I computed minimum optical phonon frequency, density and mean nearest-neighbour distance for 10 crystals that contain aluminium with GFN1-xTB, using tblite. The results are in the table.

| crystal | structure | min. optical phonon at Γ (cm⁻¹) | density (g/cm³) | mean nearest-neighbour distance (Å) |
|---|---|---|---|---|
| AlB3As2N2 | Cm | −59.75 | 4.540 | 1.77 |
| Al5B2P7 | Imm2 | 79.61 | 2.382 | 2.23 |
| Al6P5N | C222 | 108.58 | 2.304 | 2.27 |
| Al6As5N | P3m1 | 27.33 | 3.801 | 2.30 |
| Al6As5P | Cm | 45.79 | 3.639 | 2.39 |
| Al5GaP6 | P31m | 87.67 | 2.502 | 2.40 |
| Al5InP6 | Pmm2 | 58.36 | 2.701 | 2.41 |
| Al5InP6 | C222 | 77.85 | 2.704 | 2.41 |
| GaAl3As4 | Amm2 | 40.39 | 4.204 | 2.43 |
| Al8BiAs7 | Pmm2 | −48.78 | 4.198 | 2.46 |

Al6P5N has the highest minimum optical phonon frequency in the table, 108.58 cm⁻¹. AlB3As2N2 has the lowest, −59.75 cm⁻¹. Crystals with a higher minimum optical phonon frequency mostly have a lower density. Compare Al5GaP6 and Al5B2P7. The minimum optical phonon frequency of Al5GaP6 is higher (87.67 cm⁻¹ against 79.61 cm⁻¹), but its density, 2.502 g/cm³, is higher than that of Al5B2P7, 2.382 g/cm³.

Negative values in the table stand for imaginary frequencies. Where one appears, I take the structure to be unstable in this form.